All values of shear modulus and bulk modulus in the table refer to 11 crystals that contain bromine and were computed with UPET at the PET-OMAD-S level.

```
crystal       structure  shear modulus (GPa)  bulk modulus (GPa)
Sr2AgCBr         P4/mmm                23.94               45.40
Sn2Pb2P2BrCl       P2/m                17.16               43.00
Cs2Ca2BrCl5        Cmmm                13.89               25.44
BaBr2             P-62m                12.02               30.86
K6BrCl5            Cmmm                10.69               20.56
Cu4BrCl3          P-43m                10.42               60.67
SrLi4Se2Br2      P4/mmm                 8.23               25.40
Cs3I2Br            C2/m                 7.63               12.92
Cs3KBr4           Pm-3m                 5.94               12.77
Cs5Br4Cl           I4/m                 5.63               12.92
Cs2GeI5Br          I4mm                 4.38               10.83
```

The bulk modulus is highest for Cu4BrCl3 (60.67 GPa) and lowest for Cs2GeI5Br (10.83 GPa). The shear modulus and the bulk modulus tend to increase together, so that crystals whose shear modulus is higher mostly show a higher bulk modulus. For Cs2Ca2BrCl5 and Cu4BrCl3 the tendency does not hold. With 13.89 GPa, the shear modulus of Cs2Ca2BrCl5 is higher than the 10.42 GPa of Cu4BrCl3, yet its bulk modulus, 25.44 GPa, is lower than 60.67 GPa. A mean bulk modulus of 14.98 GPa is found for the 5 crystals that contain caesium, against 37.65 GPa for the remaining crystals.